Electron affinity and band gap for films that contain beryllium

Calculations with PBEsol in the unnamed code provided the electron affinity and band gap for the 10 films that contain beryllium in the following table.

| crystal | crystal structure | film | electron affinity (eV) | band gap (eV) |
|---|---|---|---|---|
| ZnBeGeSnP4(100) | I-4 | 13.5 Å | 4.9 | 0.16 |
| BeSnAs2(110) | I-42d | 7.9 Å | 4.6 | 0.41 |
| Be5Sn5Sb4P6(110) | – | 10 Å, Sb at the surface | 4.2 | 0.43 |
| Be3CdSeS3(11-20) | R3m | 5.4 Å | 4.1 | 1.71 |
| BeAg2SnS4(100) | I-4 | 14.1 Å | 4.1 | 1.25 |
| BeTe(110) | zinc blende | 9.9 Å | 3.8 | 1.45 |
| Zn2BeTeSe2(11-20) | P3m1 | 8.0 Å | 3.5 | 2.08 |
| ZnBeTe2(110) | I-42d | 8.3 Å | 3.4 | 1.90 |
| ZnBe2CdTe3Se(010) | Cm | 4.1 Å | 3.0 | 2.64 |
| BeO(100) | P4_2/mnm | 11.5 Å | 1.1 | 5.90 |

The electron affinity ranges from 1.1 eV for BeO(100) to 4.9 eV for ZnBeGeSnP4(100). Crystals with a larger electron affinity mostly have a smaller band gap. This does not hold for Be3CdSeS3(11-20) and BeTe(110). The electron affinity of Be3CdSeS3(11-20) is larger (4.1 eV against 3.8 eV), while its band gap is larger (1.71 eV against 1.45 eV). The 4 crystals that contain tin have a mean electron affinity of 4.5 eV, while the others average 3.1 eV.